**The volume per atom, density and formation energy of crystals that contain molybdenum**

We calculated the volume per atom, density and formation energy for 8 crystals that contain molybdenum with rev-vdW-DF2 in VASP. The results are given in the table. The column for mean atomic mass did not come from the calculations. It was worked out from the formula. Whether all of these crystals can actually be made was not settled by the calculations, and some of them exist only on paper.

\begin{tabular}{lrrrrr}
\hline
crystal & structure & mean atomic mass (u) & volume per atom (Å³) & density (g/cm³) & formation energy (eV/atom) \\
\hline
MoO3 & Cmcm & 36.0 & 12.7 & 4.70 & -2.0647 \\
TaMoS4 & P-6m2 & 67.5 & 18.6 & 6.02 & -1.1032 \\
NbW2MoS8 & Pmm2 & 67.8 & 18.2 & 6.19 & -1.0428 \\
VMoSe2S2 & P-6m2 & 61.5 & 18.7 & 5.47 & -0.8531 \\
MoSnTeSe3 & P3m1 & 96.5 & 24.6 & 6.53 & -0.2883 \\
MoSnSe4 & P3m1 & 88.4 & 23.4 & 6.27 & -0.2812 \\
Mo3SnTe6Se2 & Cm & 110.8 & 25.9 & 7.10 & -0.1621 \\
MoSe2 & Pa-3 & 84.6 & 20.4 & 6.89 & -0.1518 \\
\hline
\end{tabular}

Of all entries, Mo3SnTe6Se2 had the largest volume per atom (25.9 Å³) and MoO3 the smallest volume per atom (12.7 Å³). When the crystals were compared by volume per atom and by mean atomic mass, a larger volume per atom was mostly matched by a higher mean atomic mass. One exception was VMoSe2S2. Its volume per atom of 18.7 Å³ was larger than the 18.2 Å³ of NbW2MoS8, but its mean atomic mass of 61.5 u was lower than the 67.8 u of NbW2MoS8. Averaged over the 3 crystals that contain tin, the volume per atom was 24.6 Å³. The remaining crystals averaged 17.7 Å³.